# Distance to the site's neighbours and substitution energy of tin-doped crystals

MACE-MPA-0 calculations performed in MACE 0.3.16 provide the distance to the site's neighbours and substitution energy of the 9 tin-doped crystals collected here.

```
crystal   crystal structure                             defect  mean distance to neighbours (Å)  substitution energy (eV)
Bi3SbTe6                  –  Sn-doped, sheet, cell of 20 atoms                             3.15                     0.057
BiSbTe2S                  –  Sn-doped, sheet, cell of 20 atoms                             2.93                     0.064
TiTaAl4                Amm2         Sn-doped, cell of 36 atoms                             2.89                     1.002
Li3Zn                 Fm-3m         Sn-doped, cell of 32 atoms                             2.85                    −1.228
CrSb2                  Pnnm         Sn-doped, cell of 24 atoms                             2.80                     0.370
WSiGe                  I4mm         Sn-doped, cell of 27 atoms                             2.76                     1.337
Si                  diamond         Sn-doped, cell of 54 atoms                             2.54                     0.638
TiAl2O5                Cmcm         Sn-doped, cell of 48 atoms                             2.07                     4.215
AlGaO3                    –  Sn-doped, sheet, cell of 35 atoms                             2.02                     2.881
```

- With 4.215 eV, Sn-doped TiAl2O5 has the highest substitution energy of all entries, whereas the substitution energy of Sn-doped Li3Zn, −1.228 eV, is the lowest.
- Distance to the site's neighbours and substitution energy are negatively correlated in this set: crystals whose distance to the site's neighbours is larger mostly have a lower substitution energy.
- The trend does not hold for Sn-doped BiSbTe2S and Sn-doped Li3Zn. Although the distance to the site's neighbours of Sn-doped BiSbTe2S, 2.93 Å, is larger than that of Sn-doped Li3Zn, 2.85 Å, the substitution energy of Sn-doped BiSbTe2S (0.064 eV) is higher than that of Sn-doped Li3Zn (−1.228 eV).
- Likewise, Sn-doped TiTaAl4 combines a larger distance to the site's neighbours than Sn-doped CrSb2 (2.89 Å versus 2.80 Å) with a higher substitution energy (1.002 eV versus 0.370 eV).
- Sn-doped TiTaAl4 and Sn-doped Li3Zn have nearly the same distance to the site's neighbours (2.89 Å and 2.85 Å) but clearly different substitution energies (1.002 eV and −1.228 eV).

Defect energies are for neutral defects, with atoms exchanged with the pure elements.